I calculated the ionisation energy, electron affinity and band gap of 10 films that contain antimony with LDA, using CP2K, and the table lists the results. Before these calculations I relaxed the crystal structures with a different method, PBEsol.

| crystal | crystal structure | film | ionisation energy (eV) | electron affinity (eV) | band gap (eV) |
|---|---|---|---|---|---|
| Ga5SbAs2P2(010) | Cm | 8.0 Å | 5.083 | 4.18 | 0.90 |
| AlGa2SbAs2(100) | Pmn2_1 | 8.2 Å | 5.020 | 4.17 | 0.85 |
| GaInSb2(11-20) | P3m1 | 8.9 Å | 4.908 | 4.00 | 0.90 |
| Al3In2Sb5(11-20) | R3m | 4.5 Å | 5.194 | 3.91 | 1.28 |
| Ga4InSb2As3(010) | Cm | 4.2 Å | 5.108 | 3.90 | 1.21 |
| CaAgSb(010) | Pnma | 4.6 Å | 4.218 | 3.73 | 0.48 |
| Mg4AlSb(11-20) | R-3m | 4.7 Å | 3.937 | 3.55 | 0.39 |
| Na6BiSb(11-20) | P-6m2 | 10.7 Å | 3.703 | 3.42 | 0.29 |
| Ca2SbCl(11-20) | P3m1 | 9.2 Å | 4.222 | 3.05 | 1.17 |
| K3Sb(0001) | P6_3/mmc | 5.3 Å | 2.493 | 1.97 | 0.52 |

The largest electron affinity in the table belongs to Ga5SbAs2P2(010) (4.18 eV), the smallest to K3Sb(0001) (1.97 eV). Where one crystal has a higher ionisation energy than another, its electron affinity is usually larger too. Compare Al3In2Sb5(11-20) and Ga5SbAs2P2(010). Although the ionisation energy of Al3In2Sb5(11-20) (5.194 eV) is higher than that of Ga5SbAs2P2(010) (5.083 eV), the electron affinity of Al3In2Sb5(11-20) (3.91 eV) is smaller than that of Ga5SbAs2P2(010) (4.18 eV).